**Results on defect formation energy, outward shift of the neighbours, density of states near the Fermi level and maximum shift of a host atom for point defects in crystals that contain silicon**

The following table gives calculated values for 10 point defects in crystals that contain silicon. The defect formation energy, outward shift of the neighbours, density of states near the Fermi level and maximum shift of a host atom were computed with PBE, and all runs were performed with the unnamed code.

| crystal | crystal structure | defect | defect formation energy (eV) | mean outward shift of neighbours (Å) | DOS within 0.4 eV of the Fermi level (states/eV per atom) | max. shift of a host atom (Å) |
|---|---|---|---|---|---|---|
| Hf2Si2PI | P4mm | I vacancy, cell of 23 atoms | 2.410 | −0.057 | 0.36 | 0.1 |
| CoNiSi4 | R-3m | Co-on-Si antisite (next to 4 Ni), cell of 48 atoms | 0.808 | 0.085 | 0.31 | 0.1 |
| CoNiSi2 | P2_1 | Si vacancy (next to 4 Co, 3 Ni and 6 Si), cell of 31 atoms | 0.543 | −0.013 | 0.35 | 0.1 |
| BaEuSi4 | P-3m1 | Ba vacancy, cell of 23 atoms | 2.478 | −0.046 | 0.84 | 0.0 |
| Ni3W2Si | P6_3/mmc | W vacancy, cell of 35 atoms | 2.832 | −0.012 | 0.94 | 0.0 |
| Si5Ge2SnC4 | P3m1 | Si-on-Ge antisite (3-fold site), cell of 48 atoms | −0.305 | −0.028 | 0.15 | 0.1 |
| Ti2SiGe | C2/m | Ti-on-Ge antisite, cell of 32 atoms | 0.350 | −0.049 | 0.70 | 0.3 |
| VSi2 | P6_422 | V-on-Si antisite, cell of 27 atoms | 2.548 | 0.004 | 0.49 | 0.1 |
| LuRu2Si2 | I4/mmm | Lu vacancy, cell of 24 atoms | 4.526 | 0.002 | 0.50 | 0.0 |
| Ti4NiPt3Si8 | Pm | Si vacancy (next to 4 Pt and 2 Ti), cell of 31 atoms | 1.254 | 0.033 | 0.62 | 0.4 |

At the upper end of the range, the Co-on-Si antisite in CoNiSi4 reaches an outward shift of the neighbours of 0.085 Å. At the lower end stands the I vacancy in Hf2Si2PI, with −0.057 Å. Within this set of crystals, the defect formation energy gives no reliable indication of the outward shift of the neighbours. The 4 crystals that contain nickel have a mean outward shift of the neighbours of 0.023 Å, compared with −0.029 Å for the others. The energies listed are for neutral defects, the atoms being exchanged with the pure elements.